Net spin moment per atom and degree of spin polarisation near the Fermi level of crystals of four elements

This table covers 8 crystals of four elements. For each, it gives the net spin moment per atom and degree of spin polarisation near the Fermi level, calculated with PW91 in SIESTA. We used structures relaxed with PBEsol.

```
crystal     structure  net moment per atom (μB)  degree of spin polarisation (%)
Ta4Fe2IrOs       R-3m                     0.443                             25.5
Hf2Nb2VN5      I4/mmm                     0.121                             17.8
Ba2FeMoO6      P4/mmm                     0.390                             40.0
Fe2CoNi4Pt       Pmmm                     1.300                             46.1
Mn2ReSnC       P4/mmm                     0.570                             16.3
ScFeBC           P4mm                     0.391                             46.8
Hf2VRu2N5      I4/mmm                     0.075                             35.7
Na2CoNiO4       P-3m1                     0.128                             86.7
```

In this table, net spin moment per atom and degree of spin polarisation near the Fermi level show no clear relation.